Crystals that contain niobium compared by density of states near the Fermi level, mean nearest-neighbour distance and density

Listed below are 7 crystals that contain niobium with their density of states near the Fermi level, mean nearest-neighbour distance and density, each worked out in SIESTA with PBE.

\begin{tabular}{lrrrr}
\hline
crystal & structure & DOS within 0.2 eV of the Fermi level (states/eV per atom) & mean nearest-neighbour distance (Å) & density (g/cm³) \\
\hline
NbRu2 & I4/mmm & 0.94 & 2.6613 & 10.602 \\
Ti2TaNbSi4 & Pmmm & 0.53 & 2.5868 & 6.484 \\
TaNbS5 & I4mm & 0.45 & 2.3212 & 3.017 \\
NbMoN2 & P-6m2 & 0.46 & 2.2048 & 8.499 \\
SrNbO3 & cubic perovskite & 0.25 & 2.2018 & 5.642 \\
TiNbCN & P4/mmm & 0.38 & 2.1896 & 6.576 \\
KLaNb2O6 & P4/mmm & 0.29 & 2.1835 & 5.718 \\
\hline
\end{tabular}

No crystal here goes above the density of states near the Fermi level of NbRu2, which is 0.94 states/eV per atom, or below that of SrNbO3, which is 0.25 states/eV per atom. On the whole, crystals with a higher density of states near the Fermi level also have a larger mean nearest-neighbour distance, though not every pair follows this. Not every crystal fits, though. NbMoN2 has a higher density of states near the Fermi level than TaNbS5 (0.46 states/eV per atom against 0.45 states/eV per atom), yet a smaller mean nearest-neighbour distance (2.2048 Å against 2.3212 Å).